### Band gap, density and mean nearest-neighbour distance of crystals that contain aluminium

The band gap, density and mean nearest-neighbour distance shown below were not measured but calculated, with HISS in the unnamed code, for 16 crystals that contain aluminium. One column needs no calculation at all: the mean atomic mass comes straight from the formula of each crystal.

```json
[
  {"crystal": "Li3AlGa2O6 (P-31m)", "band gap (eV)": 7.77, "density (g/cm³)": 4.6, "mean atomic mass (u)": 23.60, "mean nearest-neighbour distance (Å)": 1.985},
  {"crystal": "Sc3AlN4 (Amm2)", "band gap (eV)": 4.11, "density (g/cm³)": 3.3, "mean atomic mass (u)": 27.23, "mean nearest-neighbour distance (Å)": 1.989},
  {"crystal": "Ti5Al2C3 (R-3m)", "band gap (eV)": 0.00, "density (g/cm³)": 4.3, "mean atomic mass (u)": 32.93, "mean nearest-neighbour distance (Å)": 2.237},
  {"crystal": "Al3BAs2P2 (Fmm2)", "band gap (eV)": 1.90, "density (g/cm³)": 3.3, "mean atomic mass (u)": 37.94, "mean nearest-neighbour distance (Å)": 2.173},
  {"crystal": "Al2AsP (P-4m2)", "band gap (eV)": 2.20, "density (g/cm³)": 3.1, "mean atomic mass (u)": 39.96, "mean nearest-neighbour distance (Å)": 2.393},
  {"crystal": "TiNbAl2 (P4/mmm)", "band gap (eV)": 0.00, "density (g/cm³)": 5.0, "mean atomic mass (u)": 48.68, "mean nearest-neighbour distance (Å)": 2.805},
  {"crystal": "AlIn3N4 (P-43m)", "band gap (eV)": 2.36, "density (g/cm³)": 6.5, "mean atomic mass (u)": 53.43, "mean nearest-neighbour distance (Å)": 1.996},
  {"crystal": "AlNi2Ge (P4/mmm)", "band gap (eV)": 0.00, "density (g/cm³)": 7.7, "mean atomic mass (u)": 54.25, "mean nearest-neighbour distance (Å)": 2.477},
  {"crystal": "Y3AlO (Pm-3m)", "band gap (eV)": 0.00, "density (g/cm³)": 4.9, "mean atomic mass (u)": 61.94, "mean nearest-neighbour distance (Å)": 2.552},
  {"crystal": "HfTi2AlN (Cmcm)", "band gap (eV)": 0.00, "density (g/cm³)": 7.2, "mean atomic mass (u)": 63.04, "mean nearest-neighbour distance (Å)": 2.241},
  {"crystal": "ZnAlCuSe3 (Cm)", "band gap (eV)": 2.32, "density (g/cm³)": 4.9, "mean atomic mass (u)": 65.47, "mean nearest-neighbour distance (Å)": 2.388},
  {"crystal": "Al2Ga4Sb3P3 (P3m1)", "band gap (eV)": 0.52, "density (g/cm³)": 4.5, "mean atomic mass (u)": 65.92, "mean nearest-neighbour distance (Å)": 2.448},
  {"crystal": "AlInAu2O4 (R-3m)", "band gap (eV)": 1.91, "density (g/cm³)": 9.8, "mean atomic mass (u)": 74.97, "mean nearest-neighbour distance (Å)": 2.038},
  {"crystal": "AlCu5Hg2 (Fmmm)", "band gap (eV)": 0.00, "density (g/cm³)": 10.8, "mean atomic mass (u)": 93.24, "mean nearest-neighbour distance (Å)": 2.594},
  {"crystal": "AlGaCu10Hg4 (Cmmm)", "band gap (eV)": 0.00, "density (g/cm³)": 11.0, "mean atomic mass (u)": 95.91, "mean nearest-neighbour distance (Å)": 2.589},
  {"crystal": "Al2GaIn2Sb5 (R3m)", "band gap (eV)": 0.92, "density (g/cm³)": 5.2, "mean atomic mass (u)": 96.21, "mean nearest-neighbour distance (Å)": 2.683}
]
```

In most cases, the crystal with the larger band gap of a pair is also the one whose mean nearest-neighbour distance is smaller, so one property tends to fall as the other rises. Not every pair follows the trend, however. Al2GaIn2Sb5 has a larger band gap than Ti5Al2C3, with 0.92 eV compared with 0.00 eV, but its mean nearest-neighbour distance of 2.683 Å is larger than the 2.237 Å of Ti5Al2C3.

Likewise, ZnAlCuSe3 and Al3BAs2P2 do not follow the pattern. With 2.32 eV, ZnAlCuSe3 has the larger band gap, compared with 1.90 eV for Al3BAs2P2, and yet the mean nearest-neighbour distance of ZnAlCuSe3, which is 2.388 Å, is larger than that of Al3BAs2P2, which is 2.173 Å. The mean band gap is 3.23 eV for the 3 crystals that contain oxygen and 1.10 eV for the crystals that remain.

A calculation of this kind does not reveal whether each crystal can be made in practice, and some of the crystals here exist only on paper.